Calculated formation energy, mean nearest-neighbour distance and density of crystals of space group I4/mmm

The formation energy, mean nearest-neighbour distance and density given here for 8 crystals of space group I4/mmm were obtained by calculation, with PET-OMAD-S as the method and UPET as the code. The mean atomic mass listed here is derived from the formula, not computed by the workflow.

\begin{tabular}{lrrrr}
\hline
crystal & formation energy (eV/atom) & mean nearest-neighbour distance (Å) & mean atomic mass (u) & density (g/cm³) \\
\hline
V3Pt4 & -0.430 & 2.5966 & 133.3 & 15.49 \\
V2Mo & -0.102 & 2.6005 & 65.9 & 8.01 \\
CaPd2As2 & -0.756 & 2.6385 & 80.6 & 7.19 \\
V2Ga & -0.197 & 2.5526 & 57.2 & 7.03 \\
BaGa4 & -0.459 & 2.7775 & 83.2 & 6.34 \\
Sr2Cu6P5 & -0.505 & 2.4672 & 54.7 & 5.93 \\
NaGa4 & -0.140 & 2.6721 & 60.4 & 5.13 \\
Sc3B2N5 & -0.607 & 1.7973 & 22.7 & 3.81 \\
\hline
\end{tabular}

Among all entries, V3Pt4 shows the highest density and Sc3B2N5 the lowest density, with values of 15.49 g/cm³ and 3.81 g/cm³ respectively. For most pairs of crystals in the table, the one whose density is higher also has the higher mean atomic mass. A counterexample appears with V2Mo and BaGa4: with 8.01 g/cm³ against 6.34 g/cm³, V2Mo has the higher density, and still its mean atomic mass is lower, at 65.9 u compared with 83.2 u. The lower density of BaGa4 compared with V2Mo comes from the space its atoms occupy rather than from their mass. Its volume per atom is 21.8 Å³, compared with 13.7 Å³ for V2Mo, and this outweighs the heavier atoms. A mean density of 10.18 g/cm³ is found for the 3 crystals that contain vanadium, and one of 5.68 g/cm³ for the remaining crystals.